**Computed volume per atom and density of crystals that contain oxygen**

This entry records volume per atom and density of 10 crystals that contain oxygen. The values were calculated with PBE, using VASP. The mean atomic mass needed no calculation beyond the formula.

```
crystal,structure,volume per atom (Å³),mean atomic mass (u),density (g/cm³)
CaAl4O,P-6m2,18.26,27.33,2.49
ScSi4O,F-43m,14.32,28.88,3.35
SrAlO4,Cmmm,13.21,29.77,3.74
Mg3Te2O,P-6m2,22.82,57.35,4.17
Zn4SeO3,I-42m,14.63,48.56,5.51
BaO,rock salt,22.11,76.66,5.76
AgO2,Pa-3,12.95,46.62,5.98
InSbO2,Pmmm,17.70,67.14,6.30
NbSbO,P4/nmm,18.65,76.89,6.85
InBi3O,P4/nmm,25.51,151.55,9.86
```

On the whole, a higher mean atomic mass went with a larger volume per atom in this table. Against this tendency, AgO2 had a higher mean atomic mass than CaAl4O (46.62 u and 27.33 u) but a smaller volume per atom (12.95 Å³ and 18.26 Å³). At the top of the range in volume per atom stood InBi3O with 25.51 Å³, and at the bottom AgO2 with 12.95 Å³.